**Volume per atom, Debye temperature and Poisson's ratio computed for crystals that contain iron**

Calculations with PBEsol in GPAW give the volume per atom, Debye temperature and Poisson's ratio of the 10 crystals that contain iron shown in the table.

| crystal | volume per atom (Å³) | elastic Debye temperature (K) | Poisson's ratio |
|---|---|---|---|
| TaFeSb (half-Heusler) | 17.02 | 372.55 | 0.284 |
| FeSe2 (Pnnm) | 15.99 | 486.03 | 0.203 |
| LiTiFePt (F-43m) | 12.88 | 333.84 | 0.335 |
| FeRu (CsCl type) | 12.47 | 453.99 | 0.317 |
| TiFe (CsCl type) | 12.45 | 556.07 | 0.290 |
| FeF2 (rutile) | 11.84 | 406.72 | 0.366 |
| FeRu (P4/mmm) | 11.76 | 593.80 | 0.260 |
| FeNi (P4/mmm) | 10.86 | 520.08 | 0.289 |
| Fe3GeC (Pm-3m) | 10.20 | 657.16 | 0.265 |
| FeN (I4/mmm) | 8.19 | 579.17 | 0.342 |

- In general, the higher the Debye temperature, the smaller the volume per atom, although the trend is not strict.
- An exception: FeSe2 has a higher Debye temperature than FeF2 (486.03 K and 406.72 K), but the volume per atom of FeSe2, 15.99 Å³, is larger than that of FeF2, 11.84 Å³.
- At one end of the Debye temperature range stands Fe3GeC with 657.16 K. At the other end stands LiTiFePt with 333.84 K.